# Crystals that contain selenium: density, formation energy, volume per atom and band gap

The table lists density, formation energy, volume per atom and band gap for 13 crystals that contain selenium. All values were calculated with PBE in VASP. Since PBE usually gives slightly larger volumes than measured, its densities are slightly too low. Some of these crystals exist only on paper, and calculations like these cannot show which ones can be made.

```
crystal	density (g/cm³)	formation energy (eV/atom)	volume per atom (Å³)	band gap (eV)
Cs2Se (P6_3/mmc)	4.4	-1.010	43.8	1.8
BaSe2 (C2/c)	4.8	-1.417	34.0	0.7
ZnHg5Se5S (Pm)	7.2	-0.260	28.8	0.0
MgCd2Se3 (I-4m2)	4.7	-0.829	28.8	1.1
Sr4SeS3 (Pm-3m)	3.8	-2.117	28.7	2.4
SrCrPbBiSe6 (F-43m)	6.0	-0.357	28.6	0.0
Tl3SeS2N (Cm)	6.9	0.086	26.5	0.3
Nb2ZnSe6 (P4_2/mnm)	5.6	-0.494	23.9	0.0
ZrHfNb2Se8 (P2/m)	6.8	-0.660	22.0	0.0
Hf3P2Se2S (Amm2)	8.0	-0.972	20.4	0.0
PdSe (NiAs type)	8.2	-0.266	18.7	0.0
K3CrAgSeO8 (P3m1)	3.4	-1.486	17.0	2.4
Ni2SeS (P-3m1)	6.6	-0.238	14.5	0.0
```

As a rule, the entries with a larger band gap are those with a lower density. The trend does not hold for Tl3SeS2N and Nb2ZnSe6. Although the band gap of Tl3SeS2N is larger (0.3 eV versus 0.0 eV), its density is higher (6.9 g/cm³ versus 5.6 g/cm³). Density ranges from 3.4 g/cm³ for K3CrAgSeO8 up to 8.2 g/cm³ for PdSe.